### The net spin moments per atom of crystals of three elements

Calculations with PBE in CP2K provided the net spin moments per atom of 13 crystals of three elements, which are listed in the table below. The column with the mean atomic mass is derived from the formula and not from any calculation.

```
crystal    structure  net moment per atom (μB)  mean atomic mass (u)
MnFePt          Imm2                      2.31                 102.0
Fe5Co4Pt      P4/mmm                      2.17                  71.0
Mn3Au3Sn2       Amm2                      1.46                 124.1
Cr2CdS4       spinel                      0.86                  49.2
MnGa2Mo       P2_1/m                      0.64                  72.6
Al3Ni12Hg     P4/mmm                      0.20                  61.6
Al2CoPt       P4/mmm                      0.20                  77.0
Ni2CuO4       spinel                      0.14                  35.0
MgMnSe2        P-4m2                      0.00                  59.3
CrAs2O6        P-31m                      0.00                  33.1
CrMoB4        P6/mmm                      0.00                  31.9
TiMnO3           R3c                      0.00                  30.2
VMoN2           P3m1                      0.00                  43.7
```

Crystals with a larger net spin moment per atom tend to have a higher mean atomic mass as well. One counterexample is Ni2CuO4, whose net spin moment per atom of 0.14 μB is larger than that of MgMnSe2 (0.00 μB). Its mean atomic mass of 35.0 u is nevertheless lower than the 59.3 u found for MgMnSe2. A further exception is Cr2CdS4 against Al2CoPt: its net spin moment per atom is larger (0.86 μB against 0.20 μB), yet its mean atomic mass is lower (49.2 u against 77.0 u). Of the crystals in the table, 3 contain platinum. Their mean net spin moment per atom is 1.56 μB, against 0.33 μB for the others.